For each of 14 nitrogen vacancies the table gives defect formation energy, outward shift of the neighbours and maximum shift of a host atom from PBEsol calculations run in VASP.

| crystal | crystal structure | defect | defect formation energy (eV) | mean outward shift of neighbours (Å) | max. shift of a host atom (Å) |
|---|---|---|---|---|---|
| Ti4CN3 | R-3m | N vacancy (site 1 of 2), cell of 31 atoms | 2.87 | 0.060 | 0.07 |
| YInN2 | P4/mmm | N vacancy (next to 2 In and 4 Y), cell of 31 atoms | 2.12 | 0.029 | 0.08 |
| TaNb5N6 | Pmm2 | N vacancy (site 2 of 4), cell of 23 atoms | 4.95 | 0.015 | 0.02 |
| TaNbN | P31m | N vacancy (site 1 of 2), cell of 26 atoms | 3.73 | 0.006 | 0.02 |
| Al3NO3 | R-3m | N vacancy, cell of 55 atoms | 6.10 | -0.004 | 0.06 |
| ScInN2 | P2/m | N vacancy (site 4 of 4), cell of 23 atoms | 2.02 | -0.014 | 0.14 |
| ScAl2N3 | P3m1 | N vacancy (next to 1 Al and 3 Sc), cell of 23 atoms | 4.42 | -0.024 | 0.03 |
| Al2GaN3 | Cm | N vacancy (site 3 of 6), cell of 35 atoms | 5.44 | -0.038 | 0.08 |
| ZnGa6SiN8 | P-42m | N vacancy (next to 3 Ga and 1 Si), cell of 31 atoms | 4.31 | -0.049 | 0.19 |
| Li14P2N6O3 | P-3 | N vacancy, cell of 24 atoms | 4.30 | -0.049 | 0.18 |
| Al2Ga9InN12 | Cm | N vacancy (site 1 of 8), cell of 23 atoms | 3.72 | -0.064 | 0.32 |
| Si2GeN4 | P2_1/m | N vacancy (site 2 of 4), cell of 27 atoms | 3.63 | -0.076 | 0.15 |
| Al2Ga3InN6 | P3m1 | N vacancy (site 1 of 6), cell of 35 atoms | 1.18 | -0.101 | 0.19 |
| V3Ga3N8 | Pm | N vacancy (site 5 of 8), cell of 27 atoms | 2.19 | -0.128 | 0.15 |

On the whole, the outward shift of the neighbours is smaller for crystals whose maximum shift of a host atom is larger. The tendency fails for the N vacancy in YInN2 compared with the N vacancy in ScAl2N3. Its maximum shift of a host atom is larger (0.08 Å against 0.03 Å), but its outward shift of the neighbours is larger (0.029 Å against -0.024 Å). Likewise, the N vacancy in Ti4CN3 has a larger maximum shift of a host atom than the N vacancy in TaNbN (0.07 Å vs. 0.02 Å), while its outward shift of the neighbours is larger (0.060 Å vs. 0.006 Å). No crystal in the table exceeds the N vacancy in Ti4CN3 in outward shift of the neighbours (0.060 Å), and none falls below the N vacancy in V3Ga3N8 (-0.128 Å). Reference for defect energies: neutral defects, atoms exchanged with the pure elements.